**Computed change in volume per atom, maximum gap near the Fermi level, maximum atomic spin moment and distance to the site's neighbours of point defects in crystals that contain titanium**

The following table gives the change in volume per atom, maximum gap near the Fermi level, maximum atomic spin moment and distance to the site's neighbours of 6 point defects in crystals that contain titanium. The values are results of PBEsol calculations carried out in the unnamed plane-wave code.

| crystal | crystal structure | defect | change in volume (%) | max. gap near the Fermi level (eV) | max. spin moment of an atom (μB) | mean distance to neighbours (Å) |
|---|---|---|---|---|---|---|
| TiO2 | I4_1/amd | Gd-doped, cell of 30 atoms | 4.983 | 2.120 | 6.7 | 2.20 |
| ZrTi3O8 | P2 | N-doped, cell of 24 atoms | 0.977 | 1.711 | 0.5 | 2.03 |
| Zr3TiO8 | P-43m | 6.25% N | 0.648 | 2.888 | 0.4 | 1.88 |
| HfTi3O8 | Cm | 12.5% N | 1.544 | 0.774 | 0.5 | 1.92 |
| TiSiO4 | C2 | 12.5% N | 1.873 | 2.519 | 0.5 | 1.77 |
| SrTiO3 | P4/mmm | 25% V, +1.5% biaxial strain in the (001) plane | -0.835 | 1.211 | 0.5 | 1.93 |

Of the crystals in the table, Gd-doped TiO2 has the largest distance to the site's neighbours, at 2.20 Å, and TiSiO4 with 12.5% N the smallest, at 1.77 Å. The maximum atomic spin moment and the distance to the site's neighbours broadly go together: crystals whose maximum atomic spin moment is larger mostly have a larger distance to the site's neighbours. The tendency fails for TiSiO4 with 12.5% N relative to Zr3TiO8 with 6.25% N: the maximum atomic spin moment is larger for TiSiO4 with 12.5% N (0.5 μB, as against 0.4 μB), whereas the distance to the site's neighbours is smaller (1.77 Å, as against 1.88 Å).